A survey of density, mean nearest-neighbour distance and effective electron mass in crystals that contain cadmium

Calculations with WC in GPAW 26.7.0 supplied the density, mean nearest-neighbour distance and effective electron mass for the 11 crystals that contain cadmium listed here. The mean atomic mass in the table is not a result of the calculations. It follows directly from the chemical formula.

```json
[
  {"crystal": "CdPbSe2", "structure": "P-4m2", "density (g/cm³)": 6.0, "mean nearest-neighbour distance (Å)": 2.721, "electron mass (mₑ)": 0.29, "mean atomic mass (u)": 119.4},
  {"crystal": "MgCd2F6", "structure": "P-3m1", "density (g/cm³)": 5.6, "mean nearest-neighbour distance (Å)": 2.203, "electron mass (mₑ)": 0.45, "mean atomic mass (u)": 40.3},
  {"crystal": "Rb2CdHgF6", "structure": "Fm-3m", "density (g/cm³)": 5.5, "mean nearest-neighbour distance (Å)": 2.400, "electron mass (mₑ)": 0.41, "mean atomic mass (u)": 59.8},
  {"crystal": "CdCu2SiSe4", "structure": "I-42m", "density (g/cm³)": 5.5, "mean nearest-neighbour distance (Å)": 2.376, "electron mass (mₑ)": 0.05, "mean atomic mass (u)": 72.9},
  {"crystal": "BeCd2HgS4", "structure": "Pmm2", "density (g/cm³)": 5.4, "mean nearest-neighbour distance (Å)": 2.319, "electron mass (mₑ)": 0.14, "mean atomic mass (u)": 70.3},
  {"crystal": "MgCd2Se3", "structure": "P3m1", "density (g/cm³)": 4.9, "mean nearest-neighbour distance (Å)": 2.602, "electron mass (mₑ)": 0.09, "mean atomic mass (u)": 81.0},
  {"crystal": "CdS", "structure": "wurtzite", "density (g/cm³)": 4.9, "mean nearest-neighbour distance (Å)": 2.520, "electron mass (mₑ)": 0.12, "mean atomic mass (u)": 72.2},
  {"crystal": "MgZnCdSe3", "structure": "P3m1", "density (g/cm³)": 4.8, "mean nearest-neighbour distance (Å)": 2.513, "electron mass (mₑ)": 0.10, "mean atomic mass (u)": 73.2},
  {"crystal": "Be3CdSe3S", "structure": "R3m", "density (g/cm³)": 4.5, "mean nearest-neighbour distance (Å)": 2.239, "electron mass (mₑ)": 0.87, "mean atomic mass (u)": 51.1},
  {"crystal": "MgZnCdS3", "structure": "P3m1", "density (g/cm³)": 3.7, "mean nearest-neighbour distance (Å)": 2.393, "electron mass (mₑ)": 0.17, "mean atomic mass (u)": 49.7},
  {"crystal": "Al2CdS4", "structure": "spinel", "density (g/cm³)": 3.6, "mean nearest-neighbour distance (Å)": 2.434, "electron mass (mₑ)": 0.34, "mean atomic mass (u)": 42.1}
]
```

Of all the entries, Be3CdSe3S shows the largest effective electron mass and CdCu2SiSe4 the smallest: 0.87 mₑ against 0.05 mₑ. Broadly speaking, mean atomic mass and effective electron mass move in opposite directions in this table. The tendency does not hold everywhere. For CdPbSe2, the mean atomic mass is 119.4 u, above the 72.9 u of CdCu2SiSe4, but the effective electron mass of CdPbSe2, 0.29 mₑ, is larger than that of CdCu2SiSe4, 0.05 mₑ.